Table of outward shift of the neighbours, defect formation energy and maximum shift of a host atom for point defects in crystals that contain nitrogen

For 10 point defects in crystals that contain nitrogen, the outward shift of the neighbours, defect formation energy and maximum shift of a host atom were calculated with PBEsol, using VASP, and are collected in the table.

| crystal | crystal structure | defect | mean outward shift of neighbours (Å) | defect formation energy (eV) | max. shift of a host atom (Å) |
|---|---|---|---|---|---|
| TiTaWN3 | P-6 | W-on-Ta antisite, cell of 36 atoms | -0.032 | 1.59 | 0.032 |
| ZrHfN2 | P4/nmm | Zr vacancy, cell of 31 atoms | 0.055 | 3.10 | 0.079 |
| Si5GeN8 | Pm | Ge-on-Si antisite (site 4 of 5), cell of 28 atoms | 0.076 | 2.48 | 0.087 |
| Sc3Al2N5 | R-3m | Sc vacancy (site 1 of 2), cell of 39 atoms | 0.093 | 9.40 | 0.103 |
| Al5InN6 | Cm | N vacancy (site 3 of 6), cell of 35 atoms | 0.025 | 5.87 | 0.108 |
| ScAlN2 | P4/mmm | N vacancy (next to 2 Al and 4 Sc), cell of 31 atoms | 0.054 | 3.69 | 0.112 |
| YSc2In3N6 | P3m1 | In vacancy (site 1 of 3), cell of 35 atoms | 0.158 | 4.86 | 0.188 |
| AlIn5N6 | P3m1 | Al-on-In antisite (site 2 of 5), cell of 36 atoms | -0.209 | -2.77 | 0.236 |
| InAlN2 | P3m1 | Al vacancy (site 1 of 2), cell of 31 atoms | 0.258 | 8.19 | 0.291 |
| Li14P2N6O3 | P-3 | Li vacancy (9-fold site), cell of 24 atoms | -0.066 | 2.20 | 0.353 |

In these data, the defect formation energy gives no clear indication of the maximum shift of a host atom. Of the listed crystals, the Li vacancy in Li14P2N6O3 has the largest maximum shift of a host atom, at 0.353 Å, and the W-on-Ta antisite in TiTaWN3 the smallest, at 0.032 Å.

Defect energies are given for neutral defects, with atoms exchanged with the pure elements.